### Surface energy and mean nearest-neighbour distance of films with (11-20) faces

The 8 films with (11-20) faces in the table are listed with their surface energy and mean nearest-neighbour distance. These were obtained from calculations with PET-OMAD-S in UPET 0.3.1.

```
crystal,crystal structure,film,surface energy (J/m²),mean nearest-neighbour distance (Å)
Mg2AsI(11-20),R3m,4.4 Å,0.3,2.56
NaLiCl2(11-20),R-3m,9.4 Å,0.3,2.51
AlGa2Sb2P(11-20),P3m1,6.3 Å,0.6,2.49
MgHg2SeS2(11-20),P3m1,8.4 Å,0.3,2.47
Ga2InSbP2(11-20),P3m1,4.1 Å,0.4,2.39
GaInS3(11-20),R3c,6.4 Å,0.4,2.32
Zr4CN3(11-20),R-3m,8.2 Å,3.0,2.18
ZrTiC2(11-20),R-3m,6.4 Å,3.4,2.05
```

The largest mean nearest-neighbour distance belongs to Mg2AsI(11-20) (2.56 Å), the smallest mean nearest-neighbour distance to ZrTiC2(11-20) (2.05 Å). Crystals with a higher surface energy mostly have a smaller mean nearest-neighbour distance. An exception: AlGa2Sb2P(11-20), with a higher surface energy than Ga2InSbP2(11-20) (0.6 J/m² against 0.4 J/m²), has a mean nearest-neighbour distance of 2.49 Å, which is larger than the 2.39 Å of Ga2InSbP2(11-20).